Computed density, volume per atom and band gap of crystals that contain oxygen

I ran LDA calculations in VASP for 9 crystals that contain oxygen, and the table gives the resulting density, volume per atom and band gap.

\begin{tabular}{lrrrr}
\hline
crystal & structure & density (g/cm³) & volume per atom (Å³) & band gap (eV) \\
\hline
TiSnO4 & Cc & 2.7 & 23.6 & 3.9 \\
Ta2O5 & Pbam & 6.3 & 16.7 & 3.0 \\
AlPO4 & C222\_1 & 2.4 & 14.3 & 5.5 \\
LaYTi2O6 & P-3m1 & 5.4 & 12.9 & 0.0 \\
Ba2MgWO6 & Fm-3m & 7.5 & 12.8 & 2.9 \\
Ti2NbWO8 & Pm & 6.5 & 10.7 & 0.0 \\
Zn2AlGa2InO8 & Pm & 6.0 & 10.7 & 1.6 \\
TaAlO4 & Cmmm & 7.4 & 10.1 & 1.7 \\
Cr2CO & R-3m & 6.5 & 8.4 & 0.0 \\
\hline
\end{tabular}

As a rule, though not without exceptions, a larger band gap goes together with a larger volume per atom in this table. This does not hold for TaAlO4 and LaYTi2O6. Although the band gap of TaAlO4 is larger (1.7 eV compared with 0.0 eV), its volume per atom is smaller (10.1 Å³ compared with 12.9 Å³).